**Results for crystals that contain germanium: volume per atom and formation energy**

PBE calculations in the unnamed plane-wave code gave the volume per atom and formation energy listed here for 15 crystals that contain germanium.

```
crystal,structure,volume per atom (Å³),formation energy (eV/atom)
TaSiGe4Pb2,P-42m,28.1,0.470
Si2GeN4,Cc,10.4,-0.611
Ti3Ni3SiGe2,P-62m,13.7,-0.711
Ti3SiGe4,P-43m,24.6,0.434
Al4Ga4SiGe3O20,P1,12.1,-2.216
ZnCdGe2O6,R3,11.8,-1.459
W3Si4Ge2,C2/m,14.3,-0.186
NbWSi2Ge2,Amm2,15.1,-0.238
CdCu2GeO4,P-3m1,13.7,-0.696
Ge2BiSbTe5,Cm,33.1,-0.089
ZrHfGe2O8,Pm,12.0,-2.421
Ni3PtSi2Ge2,Pm,13.8,-0.443
Si3GeC2,I-4m2,13.4,0.173
Co2SiGe,P2_1,11.7,-0.373
GaInGeSe4,I-4m2,23.9,-0.268
```

In formation energy, the table spanned -2.421 eV/atom (ZrHfGe2O8) to 0.470 eV/atom (TaSiGe4Pb2). Where the volume per atom was larger, the formation energy was mostly higher too. Ti3Ni3SiGe2 and Co2SiGe did not fit the tendency. Ti3Ni3SiGe2 had the larger volume per atom, 13.7 Å³ against 11.7 Å³, and still the lower formation energy, -0.711 eV/atom against -0.373 eV/atom. Crystals that contain oxygen, 4 in all, averaged -1.698 eV/atom in formation energy, against -0.167 eV/atom for the remaining ones.